**Calculated values of minimum optical phonon frequency and mean nearest-neighbour distance for crystals that contain silicon**

The table below lists the minimum optical phonon frequency and mean nearest-neighbour distance of 13 crystals that contain silicon. All values were calculated with SevenNet-l3i5 in SevenNet.

\begin{tabular}{lrr}
\hline
crystal & min. optical phonon at Γ (cm⁻¹) & mean nearest-neighbour distance (Å) \\
\hline
MoSi2 (I4/mmm) & 261.39 & 2.60 \\
TiSi2 (fluorite) & 264.62 & 2.58 \\
HfTiMo2Si8 (Pm) & 90.84 & 2.51 \\
RuSi (Pnma) & 98.90 & 2.44 \\
TiNi2IrSi4 (Pm) & 96.05 & 2.42 \\
Si3Ge (R3m) & 111.44 & 2.38 \\
Ni3RuSi4 (Pm) & 134.71 & 2.32 \\
Co2NiPd3Si3 (Pm) & 69.62 & 2.31 \\
Si2Ge3Sn2C (Cmm2) & 54.26 & 2.27 \\
Ti3Mo3Si2C4 (P-3m1) & 52.95 & 2.22 \\
La2NiSiO6 (P-1) & 54.32 & 1.97 \\
Si3C (Pm) & 96.34 & 1.96 \\
La2Si2O7 (Cmc2\_1) & -130.86 & 1.86 \\
\hline
\end{tabular}

Of all crystals in the table, MoSi2 has the largest mean nearest-neighbour distance, at 2.60 Å. The smallest mean nearest-neighbour distance belongs to La2Si2O7, at 1.86 Å. Crystals with a higher minimum optical phonon frequency tend to have a larger mean nearest-neighbour distance as well. Ni3RuSi4 and HfTiMo2Si8 form an exception. The minimum optical phonon frequency of Ni3RuSi4 (134.71 cm⁻¹) is higher than that of HfTiMo2Si8 (90.84 cm⁻¹). Even so, the mean nearest-neighbour distance of Ni3RuSi4 (2.32 Å) is smaller than that of HfTiMo2Si8 (2.51 Å). The comparison of Si3C and Co2NiPd3Si3 likewise runs against the tendency. Si3C has a minimum optical phonon frequency of 96.34 cm⁻¹, which is higher than the 69.62 cm⁻¹ of Co2NiPd3Si3. Its mean nearest-neighbour distance of 1.96 Å is nevertheless smaller than the 2.31 Å of Co2NiPd3Si3.

A negative frequency in this table stands for an imaginary mode. The presence of an imaginary mode means that this form of the structure is not stable.